# Calculated longitudinal speed of sound, transverse speed of sound and Poisson's ratio of crystals that contain tin

For 8 crystals that contain tin, the longitudinal speed of sound, transverse speed of sound and Poisson's ratio were calculated with MACE-MPA-0 in MACE 0.3.16. The values are collected in the following table.

| crystal | longitudinal speed of sound (km/s) | transverse speed of sound (km/s) | Poisson's ratio |
|---|---|---|---|
| InAg6Sn (P-6m2) | 3.1 | 1.433 | 0.361 |
| In2Ni3Sn (P-6m2) | 4.4 | 2.425 | 0.281 |
| GeSnS2 (P4/mmm) | 4.7 | 2.364 | 0.327 |
| CuSnO3 (Pca2_1) | 5.6 | 2.942 | 0.305 |
| ZnGeSn2O6 (R3) | 5.6 | 2.734 | 0.346 |
| HfGe2SnO8 (I-4m2) | 6.6 | 3.349 | 0.327 |
| Si2SnN4 (Pm) | 7.3 | 3.873 | 0.301 |
| ZrSi4Ge2SnO16 (Cm) | 8.9 | 5.154 | 0.248 |

The longitudinal speed of sound ranges from 3.1 km/s for InAg6Sn to 8.9 km/s for ZrSi4Ge2SnO16. Crystals with a higher transverse speed of sound tend to have a higher longitudinal speed of sound as well.

The trend does not hold for In2Ni3Sn and GeSnS2. Although the transverse speed of sound of In2Ni3Sn is higher, at 2.425 km/s compared with 2.364 km/s, its longitudinal speed of sound is lower: 4.4 km/s against 4.7 km/s. A mean longitudinal speed of sound of 6.7 km/s is found for the 4 crystals that contain oxygen, compared with 4.9 km/s for the rest.